### Calculated density and Fermi velocity for crystals of three elements

Below you find the density and Fermi velocity of 6 crystals of three elements. None of these values were measured. They were calculated with optB86b-vdW in VASP 6.6.1. The mean atomic mass is not a calculated result. It follows directly from the chemical formula.

\begin{tabular}{lrrrr}
\hline
crystal & structure & mean atomic mass (u) & density (g/cm³) & mean Fermi velocity (×10⁵ m/s) \\
\hline
CdSiN2 & P-6m2 & 42.1 & 4.800 & 3.7 \\
CoPtO2 & R-3m & 71.5 & 11.503 & 5.3 \\
HfNbC2 & P4/mmm & 73.9 & 10.366 & 6.9 \\
NiCu2Pt & P4/mmm & 95.2 & 12.753 & 2.6 \\
ZrHf2N & Cmmm & 115.6 & 11.019 & 3.9 \\
NiAu2Sn & P4/mmm & 142.8 & 14.070 & 5.0 \\
\hline
\end{tabular}

Which crystal has the highest Fermi velocity? The answer is HfNbC2, with 6.9 ×10⁵ m/s. The lowest Fermi velocity is found for NiCu2Pt, with 2.6 ×10⁵ m/s. The density does not rise or fall in any clear way with the Fermi velocity. For these crystals, the two seem unrelated.